**Calculated density of states near the Fermi level and work function of films with (101) faces**

The table below collects the density of states near the Fermi level and work function for 12 films with (101) faces. Every value comes from an HSE06 calculation carried out in the unnamed code. Structural relaxation was done in a separate, earlier step with PBEsol, and the values here were computed on the resulting structures.

| crystal | crystal structure | film | DOS within 0.2 eV of the Fermi level (states/eV per atom) | work function (eV) |
|---|---|---|---|---|
| LuScSb(101) | – | 7 Å, Lu at the surface | 0.9 | 3.29 |
| NbIr(101) | – | 9 Å, Nb at the surface | 0.6 | 4.65 |
| NbMnIr2(101) | – | 9 Å, Mn at the surface | 0.6 | 4.33 |
| TaNbIr2(101) | – | 9 Å, Ta at the surface | 0.6 | 4.79 |
| Ti2Pd(101) | – | 12 Å, Ti at the surface | 0.6 | 3.19 |
| Ti3Pd2Bi(101) | – | 12 Å, Bi at the surface | 0.5 | 4.44 |
| Hf3Si2(101) | – | 8 Å, Hf at the surface | 0.5 | 3.75 |
| NbRh(101) | – | 11 Å, Nb at the surface | 0.5 | 4.31 |
| Cr3B2(101) | P4/mbm | 8.9 Å | 0.4 | 4.26 |
| AlW2Ge3(101) | – | 12 Å, Al at the surface | 0.4 | 4.44 |
| W2SiGe3(101) | – | 12 Å, Si at the surface | 0.3 | 5.12 |
| FeBi2(101) | I4/mcm | 4.4 Å | 0.3 | 3.83 |

Of all entries, W2SiGe3(101) has the largest work function, at 5.12 eV, while Ti2Pd(101) has the smallest work function, at 3.19 eV. In this table, the work function and the density of states near the Fermi level show no clear relation to each other. Taken together, the 3 crystals in the table that contain iridium reach a mean work function of 4.59 eV, while the others average 4.07 eV.